Listed below are 16 films that contain silicon together with their minimum direct gap, ionisation energy and electron affinity. The values come from LDA calculations performed in the unnamed plane-wave code.

| crystal | crystal structure | film | minimum direct gap (eV) | ionisation energy (eV) | electron affinity (eV) |
|---|---|---|---|---|---|
| In2SiS(11-20) | R3m | 6.4 Å | 0.36 | 5.1 | 4.83 |
| SiSn2C(11-20) | R3m | 3.8 Å | 0.45 | 4.7 | 4.40 |
| Mg4SiGe(101) | P4/mmm | 7.2 Å | 0.65 | 3.5 | 2.96 |
| SiGe(110) | zinc blende | 11.8 Å, H-capped | 0.86 | 4.6 | 3.70 |
| Si4Ge3C(010) | Cm | 3.7 Å | 0.90 | 5.2 | 4.50 |
| Si2Ge3Sn(11-20) | P3m1 | 8.0 Å, H-capped | 1.09 | 4.6 | 3.55 |
| Si3Ge2(001) | C2/m | 10.7 Å, H-capped | 1.14 | 4.9 | 3.83 |
| Si2Ge3C(100) | Imm2 | 3.6 Å | 1.14 | 5.2 | 4.39 |
| SiGe3(11-20) | R3m | 5.9 Å, H-capped | 1.39 | 4.7 | 3.39 |
| SnSiO4(010) | Cmmm | 12.7 Å | 1.76 | 7.6 | 5.87 |
| ZrSi3O8(010) | Cmmm | 9.4 Å | 2.23 | 6.9 | 4.66 |
| SiS2(110) | I-42d | 13.3 Å | 2.33 | 6.8 | 4.59 |
| SiGeN2O(100) | P2_1 | 4.8 Å | 2.94 | 7.1 | 4.31 |
| SiO2(110) | rutile | 8.9 Å | 3.65 | 8.0 | 4.34 |
| MgSiO3(11-20) | R-3 | 9.4 Å | 3.74 | 7.0 | 3.26 |
| Li2SiO3(110) | Cmc2_1 | 9.2 Å | 4.63 | 7.1 | 2.71 |

Of all entries, Li2SiO3(110) shows the largest minimum direct gap (4.63 eV). At the other end stands In2SiS(11-20), with 0.36 eV. In general, the ionisation energy rises with the minimum direct gap, though not in every case. Si2Ge3Sn(11-20) and In2SiS(11-20) run counter to this tendency. Si2Ge3Sn(11-20) has the larger minimum direct gap of the two, 1.09 eV against 0.36 eV, but a lower ionisation energy, 4.6 eV against 5.1 eV. A second departure is seen for SiGe3(11-20) relative to Si4Ge3C(010): the minimum direct gap of SiGe3(11-20) is larger, 1.39 eV versus 0.90 eV, whereas its ionisation energy is lower, 4.7 eV versus 5.2 eV. The 6 crystals that contain oxygen have a mean minimum direct gap of 3.16 eV, compared with 1.03 eV for the others.